### Calculated density and volume per atom of crystals that contain titanium

This memo collects calculated density and volume per atom for 16 crystals that contain titanium. The calculations were run with SevenNet-0 in SevenNet 0.13.0. Unlike the other columns, the mean atomic mass comes from the formula alone, not from the calculations.

```
crystal               mean atomic mass (u)  density (g/cm³)  volume per atom (Å³)
ZrHf6TiO16 (Amm2)                    61.08              9.0                  11.2
TiSn3O6 (P4/mmm)                     50.00              6.3                  13.2
Ti4VN5 (Immm)                        31.24              5.5                   9.5
Ti2NbVS8 (Pmmm)                      41.34              3.5                  19.5
TiMnO4 (Cmmm)                        27.80              4.5                  10.2
TiGeO4 (P-3m1)                       30.75              2.2                  23.1
ZrTiV2O8 (C222)                      30.75              4.1                  12.4
ZrTiW3C5 (R3m)                       75.07             11.4                  11.0
Ti2Ta2Nb2C3 (C2/m)                   75.50              9.0                  13.9
BaTi2O5 (C2/m)                       39.13              4.9                  13.2
TiCoNiSi2 (I-4m2)                    44.33              5.7                  12.9
BaTiO3 (Amm2)                        46.64              5.7                  13.6
TiIrO4 (I-4m2)                       50.68              6.9                  12.2
SrCaTiO4 (I4mm)                      34.22              4.3                  13.3
TiTa2Nb2Ru5 (P4/mmm)                110.09             11.5                  15.9
Ti5SnN6 (C2/m)                       36.84              6.0                  10.2
```

Of the crystals in the table, TiGeO4 has the largest volume per atom, at 23.1 Å³, and Ti4VN5 has the smallest, at 9.5 Å³. No consistent pattern links the mean atomic mass to the volume per atom here.

Although Ti4VN5 and TiGeO4 share almost the same mean atomic mass (31.24 u against 30.75 u), the volume per atom of Ti4VN5 is 9.5 Å³ and that of TiGeO4 is 23.1 Å³. Of the crystals in the table, 3 contain niobium. Their mean volume per atom is 16.4 Å³, while the remaining crystals average 12.8 Å³.